## Elastic constant C11 and Young's modulus in crystals of space group R3 that contain oxygen

The following table gives elastic constant C11 and Young's modulus for 17 crystals of space group R3 that contain oxygen. Each value is a calculated one. The method is MACE-MPA-0+D3(BJ), and the program is MACE.

| crystal | C11 (GPa) | Young's modulus (GPa) |
|---|---|---|
| CsCdAs3O6 | 20.21 | 17.4 |
| CsCdP3O6 | 37.46 | 38.5 |
| GaBi3O6 | 159.58 | 49.0 |
| Ce2CdSnO6 | 179.12 | 77.6 |
| Li2TaAsO6 | 243.37 | 127.3 |
| Li2TaPO6 | 279.36 | 133.5 |
| LaGaIn2O6 | 250.47 | 143.7 |
| Y2GaInO6 | 262.33 | 158.7 |
| YGaIn2O6 | 267.21 | 160.7 |
| MgTiCdSnO6 | 284.73 | 168.9 |
| ScGaIn2O6 | 285.06 | 184.0 |
| Sc2GaInO6 | 291.71 | 192.7 |
| Mg2TiSnO6 | 298.00 | 203.4 |
| GdAl2GaO6 | 341.33 | 219.4 |
| YScAl2O6 | 333.18 | 225.8 |
| HfZnCdGeO6 | 343.70 | 230.4 |
| Li2TiTeO6 | 251.97 | 231.6 |

The elastic constant C11 tends to follow the Young's modulus. When the Young's modulus is higher, the elastic constant C11 is mostly higher. Li2TiTeO6 and ScGaIn2O6 break the pattern. The Young's modulus is 231.6 GPa for Li2TiTeO6 and 184.0 GPa for ScGaIn2O6. The elastic constant C11 is 251.97 GPa for Li2TiTeO6 and 285.06 GPa for ScGaIn2O6, so that of Li2TiTeO6 is lower. We can split the table in two. The 5 crystals that contain cadmium average 173.04 GPa in elastic constant C11. The others average 271.96 GPa. In this table, the elastic constant C11 of HfZnCdGeO6 is the highest, at 343.70 GPa. That of CsCdAs3O6 is the lowest, at 20.21 GPa. In the series ScGaIn2O6 285.06 GPa, YGaIn2O6 267.21 GPa, LaGaIn2O6 250.47 GPa, one element moves down its group. The elastic constant C11 decreases with each step.